# Calculated values of defect formation energy and outward shift of the neighbours for point defects in crystals that contain carbon

The table below lists the defect formation energy and outward shift of the neighbours of 9 point defects in crystals that contain carbon. All values were calculated with PET-OMat-S in UPET 0.3.1.

```
crystal,crystal structure,defect,defect formation energy (eV),mean outward shift of neighbours (Å)
Zr3CN2,P-3m1,"N-on-C antisite, cell of 24 atoms",-1.68,0.01
TaNbVC3,P3m1,"V-on-Nb antisite, cell of 24 atoms",0.35,-0.05
TaWC,P3m1,"Ta vacancy, cell of 26 atoms",3.67,0.02
SiC,wurtzite,"Si-on-C antisite, cell of 36 atoms",4.52,0.26
Si4GeC3,P-43m,"Si-on-C antisite, cell of 32 atoms",0.70,0.31
Si5C3,P-43m,"C-on-Si antisite (next to 4 Si), cell of 32 atoms",-2.85,-0.26
Si4GeC5,Cm,"Ge-on-C antisite (site 5 of 5), cell of 30 atoms",3.91,0.27
TaNbCN,P3m1,"Ta vacancy, cell of 35 atoms",1.80,0.17
TiTaC2,P4/mmm,"Ta-on-Ti antisite, cell of 32 atoms",0.58,0.01
```

The defect formation energy and the outward shift of the neighbours mostly rise together in this table. One exception is the Ta vacancy in TaWC. Its defect formation energy of 3.67 eV exceeds the 0.70 eV of the Si-on-C antisite in Si4GeC3, but its outward shift of the neighbours (0.02 Å) is smaller than that of the Si-on-C antisite in Si4GeC3 (0.31 Å). All defects considered here carry no charge. Their energies are given for exchange of atoms with the pure elements.